**Table of calculated bulk modulus and volume per atom for crystals that contain zinc**

All values of bulk modulus and volume per atom in the table refer to 7 crystals that contain zinc and were computed with LAMMPS at the Stillinger-Weber level.

| crystal | bulk modulus (GPa) | volume per atom (Å³) |
|---|---|---|
| Zn7HgSeS7 (Pm) | 82.2 | 20.9 |
| Zn3TeS2 (I-4m2) | 89.9 | 22.8 |
| Zn2Cd2SeS3 (Pm) | 69.9 | 22.9 |
| Zn3Te2Se (Cmc2_1) | 67.3 | 26.5 |
| ZnCd3TeSe2S (Pm) | 57.1 | 27.1 |
| Zn4CdTe4Se (Imm2) | 54.3 | 28.2 |
| Zn2CdHg2Te5 (Imm2) | 46.5 | 31.5 |

In general, a higher bulk modulus goes along with a smaller volume per atom in this set. Not all pairs follow the trend. For Zn3TeS2, the bulk modulus is higher than for Zn7HgSeS7 (89.9 GPa against 82.2 GPa), while the volume per atom of Zn3TeS2 (22.8 Å³) is larger than that of Zn7HgSeS7 (20.9 Å³). Among the crystals in the table, Zn3TeS2 has the highest bulk modulus (89.9 GPa), whereas Zn2CdHg2Te5 has the lowest (46.5 GPa).